# Defect formation energy, outward shift of the neighbours and maximum shift of a host atom of sulfur vacancies

Calculated values of defect formation energy, outward shift of the neighbours and maximum shift of a host atom are given below for 16 sulfur vacancies. All were obtained with MACE-MPA-0+D3(BJ) using MACE 0.3.16.

| crystal | crystal structure | defect | defect formation energy (eV) | mean outward shift of neighbours (Å) | max. shift of a host atom (Å) |
|---|---|---|---|---|---|
| ZrSnSe2S2 | P3m1 | S vacancy (next to 3 Sn), cell of 23 atoms | 1.6 | 0.0 | 0.76 |
| MnCd4S5 | R3m | S vacancy (site 1 of 5), cell of 29 atoms | 2.7 | -0.5 | 0.74 |
| Zn2SeS | P3m1 | S vacancy (site 1 of 2), cell of 31 atoms | 4.0 | -0.1 | 0.73 |
| MgZnCd2S4 | P3m1 | S vacancy (next to 3 Cd and 1 Zn), cell of 31 atoms | 2.8 | -0.2 | 0.54 |
| MgS | P6_3mc | S vacancy (site 2 of 4), cell of 47 atoms | 1.8 | -0.3 | 0.44 |
| SrMg2CS | P3m1 | S vacancy, cell of 29 atoms | 4.4 | -0.1 | 0.30 |
| Ga3InS4 | P3m1 | S vacancy (site 4 of 4), cell of 31 atoms | 2.0 | -0.2 | 0.26 |
| Ga4Se3S | P3m1 | S vacancy, cell of 31 atoms | 3.1 | -0.2 | 0.19 |
| WS2 | P6_3/mmc | S vacancy, +2.4% biaxial strain in the (0001) plane, cell of 23 atoms | 2.2 | 0.1 | 0.18 |
| WMoSe2S2 | Pm | S vacancy (site 2 of 4), cell of 23 atoms | 3.3 | -0.1 | 0.17 |
| HfSnSeS3 | P3m1 | S vacancy (site 2 of 3), cell of 23 atoms | 3.7 | 0.1 | 0.15 |
| ZrHfTi2S8 | P2/m | S vacancy (next to 2 Hf and 1 Ti), cell of 23 atoms | 3.3 | 0.1 | 0.14 |
| WMoSeS3 | P3m1 | S vacancy (site 3 of 6), cell of 35 atoms | 3.5 | 0.1 | 0.12 |
| WMo3Se4S4 | P3m1 | S vacancy (site 2 of 4), cell of 35 atoms | 3.1 | 0.0 | 0.10 |
| Mo2SeS3 | Pmn2_1 | S vacancy (site 1 of 3), cell of 23 atoms | 3.2 | 0.0 | 0.09 |
| CdS | rock salt | S vacancy, cell of 31 atoms | 1.0 | 0.1 | 0.07 |

Among the crystals listed, the S vacancy in SrMg2CS has the highest defect formation energy, at 4.4 eV, and the S vacancy in CdS the lowest, at 1.0 eV. For these crystals, the defect formation energy cannot be judged from the outward shift of the neighbours, as no clear trend is seen. A mean defect formation energy of 2.2 eV is found for the 3 crystals that contain cadmium, compared with 3.0 eV for the remainder. The defects are taken as neutral, and their energies refer to atoms exchanged with the pure elements.